### Crystals of space group Amm2 that contain phosphorus: Young's modulus and lattice parameter c

For 8 crystals of space group Amm2 that contain phosphorus, the Young's modulus and lattice parameter c given here were calculated with r2SCAN, using VASP.

```
crystal     Young's modulus (GPa)    c (Å)
B4BiP3                     285.83   9.5919
AlB3P4                     253.96   9.7024
Ga4As3P                    123.07  11.2165
Ga4SbP3                    121.23  11.2578
Al4As3P                    117.59  11.2483
In4As3P                     77.83  12.1122
In4SbP3                     77.12  12.1531
AlIn3Sb2P2                  76.14  12.2742
```

B4BiP3 shows the highest Young's modulus in the table (285.83 GPa), while the lowest belongs to AlIn3Sb2P2 (76.14 GPa). Taken as a whole, the table shows a tendency for the lattice parameter c to be smaller in crystals whose Young's modulus is higher. For Ga4SbP3 (Young's modulus 121.23 GPa, lattice parameter c 11.2578 Å) and Al4As3P (Young's modulus 117.59 GPa, lattice parameter c 11.2483 Å), the tendency fails: the higher Young's modulus belongs to Ga4SbP3, yet its lattice parameter c is larger. The 3 crystals that contain indium have a mean Young's modulus of 77.03 GPa, and the others one of 180.34 GPa.